For 14 crystals that contain sodium, we collect here the maximum zone-centre phonon frequency without LO shift, minimum direct gap, minimum optical phonon frequency and effective hole mass as calculated with PBEsol using VASP 6.6.1.

```
crystal,"max. phonon at Γ, no LO shift (cm⁻¹)",minimum direct gap (eV),min. optical phonon at Γ (cm⁻¹),hole mass (mₑ)
Na2SnPbI6 (P4/mmm),125.22,0.5,-80.92,0.05
NaLi2Bi (Heusler),283.42,0.5,128.24,0.11
NaZnP (half-Heusler),296.01,0.6,173.81,0.15
CsNa2P (Heusler),141.44,1.0,81.89,0.28
NaYbTe2 (R-3m),159.92,2.3,94.76,0.29
CsNa2CuTe2 (P4mm),217.63,0.5,-59.49,0.44
NaCdCl3 (cubic perovskite),267.19,2.6,-94.83,0.54
NaTlI2 (P4/mmm),106.99,2.3,23.50,0.57
NaMgHI2 (P2/m),1235.87,3.1,40.37,0.72
NaTaS3 (R3c),474.02,0.8,42.58,0.79
NaMgHBr2 (P2/m),1516.75,3.8,57.71,1.13
Na3BS3 (C2/c),797.05,2.6,33.91,1.81
NaCaAs (P4/nmm),236.93,1.3,-45.94,2.46
Cs2NaBiF6 (Fm-3m),449.95,5.2,38.52,5.35
```

There is a general trend for the minimum direct gap to be larger where the effective hole mass is larger. Still, there are departures from the trend, such as NaCaAs and NaMgHI2. Here NaCaAs has the larger effective hole mass, at 2.46 mₑ against 0.72 mₑ, while its minimum direct gap is smaller, at 1.3 eV against 3.1 eV. On average, the effective hole mass comes to 2.02 mₑ for the 3 crystals that contain caesium and to 0.78 mₑ for the others. Readers scanning the phonon table should treat any negative frequency as an imaginary one. Its presence shows that the structure cannot stay stable in this form.